## Calculated maximum gap near the Fermi level, distance to the site's neighbours and change in volume per atom for point defects in crystals that contain silver

11 point defects in crystals that contain silver. Columns: maximum gap near the Fermi level, distance to the site's neighbours and change in volume per atom. Values calculated with r2SCAN, run in the unnamed code.

| crystal | crystal structure | defect | max. gap near the Fermi level (eV) | mean distance to neighbours (Å) | change in volume (%) |
|---|---|---|---|---|---|
| AlAgTe2 | I-42d | 25% Sn | 0.39 | 2.921 | 4.338 |
| Ga2CuAgTe2Se2 | C2 | I-doped, cell of 40 atoms | 0.47 | 2.849 | 1.296 |
| In4CuAg3Te8 | P-4 | Zr-doped, cell of 32 atoms | 0.63 | 2.812 | 0.266 |
| VAg3Te4 | P-43m | 25% Bi | 0.49 | 2.766 | -0.942 |
| GaInAg2Te4 | I-4 | Ti-doped, cell of 40 atoms | 0.50 | 2.689 | 0.471 |
| Mg2AlAgS4 | I-42m | Ca-doped, cell of 64 atoms | 2.91 | 2.667 | 1.028 |
| AlAgS2 | P3m1 | 12.5% Se | 2.03 | 2.491 | 2.208 |
| InAg2BSe4 | I-4 | Ga-doped, cell of 32 atoms | 1.02 | 2.445 | -1.633 |
| Ag2SeO4 | Fddd | Li-doped, cell of 28 atoms | 1.01 | 2.400 | -2.490 |
| AlAgO2 | R-3m | Pb-doped, cell of 28 atoms | 1.11 | 2.205 | 7.167 |
| Ag2O3 | Fdd2 | 8.33% In | 0.62 | 2.148 | 0.453 |

Change in volume per atom and distance to the site's neighbours show no consistent trend here.